The table lists minimum direct gaps for 7 crystals that contain tin, calculated with HSE06@PBE in GPAW. Structural relaxation was performed separately, with LDA. Unlike the other quantities, the mean atomic mass requires no calculation of the crystal. It is fixed by the formula.

```
crystal	structure	minimum direct gap (eV)	mean atomic mass (u)
Si5Sn	C2/m	1.091	43
CaCdSn2O4	Pm	2.109	57
Ga2Cd3SnO8	Cm	2.122	52
SiSnPbO6	P2	3.370	50
HfGeSn2O8	Cmm2	3.844	51
Hf3SnO8	P-4m2	4.508	65
HfSiSnO6	P2	5.369	47
```

Minimum direct gap ranges from 1.091 eV for Si5Sn to 5.369 eV for HfSiSnO6. The values of minimum direct gap and mean atomic mass in the table are not related in a clear way. For the subset of 3 crystals that contain hafnium, the average minimum direct gap is 4.574 eV. The complementary subset averages 2.173 eV.